# Minimum direct gap and effective hole mass of crystals of four elements

For 19 crystals of four elements, the minimum direct gap and effective hole mass were calculated with r2SCAN. The calculations were done in VASP. The table shows the results. These calculations start from structures that had already been relaxed with PBEsol. The mean atomic mass column was not calculated. It comes from the formula of each crystal.

| crystal | minimum direct gap (eV) | hole mass (mₑ) | mean atomic mass (u) |
|---|---|---|---|
| B4As2PN (P-42m) | 0.66 | 0.24 | 30 |
| Al3SbAsP (Imm2) | 1.54 | 0.27 | 51 |
| SrHf2PbSe6 (Amm2) | 0.83 | 0.29 | 113 |
| Zn3CdSeS3 (R3m) | 2.07 | 0.38 | 60 |
| MgCd2Se2S (Cmc2_1) | 2.02 | 0.48 | 73 |
| YScGaN3 (Cm) | 2.17 | 0.51 | 41 |
| ScAlInN3 (P3m1) | 1.70 | 0.63 | 38 |
| LaLu2YO6 (P4/mmm) | 2.50 | 0.66 | 67 |
| Al3Ga2BN6 (Cm) | 3.58 | 0.70 | 26 |
| In2Au2S3O3 (C2) | 1.23 | 0.84 | 77 |
| PtSn3Se2S6 (C2) | 1.16 | 0.98 | 75 |
| BaSrHf2O6 (Cmmm) | 4.41 | 1.23 | 68 |
| Y6AlInN8 (P-42m) | 1.09 | 1.60 | 49 |
| KLiTa2O6 (C2) | 4.87 | 1.64 | 50 |
| ZrSiGe2O8 (P3m1) | 3.98 | 2.06 | 33 |
| ZnAlInO4 (R3m) | 2.42 | 2.20 | 39 |
| Mg2SiGeO6 (R3) | 5.53 | 2.27 | 25 |
| LuScSi2O7 (C2) | 5.50 | 2.80 | 35 |
| BaMo2Se2O11 (Cmc2_1) | 2.82 | 3.66 | 41 |

In most cases, a larger minimum direct gap goes with a larger effective hole mass. The trend does not hold for YScGaN3 and Y6AlInN8. YScGaN3 has a minimum direct gap of 2.17 eV, while Y6AlInN8 has 1.09 eV. However, YScGaN3 has an effective hole mass of 0.51 mₑ, which is smaller than the 1.60 mₑ of Y6AlInN8. I split the table into two groups. The 3 crystals that contain silicon have a mean minimum direct gap of 5.00 eV. For the rest, the mean is 2.19 eV.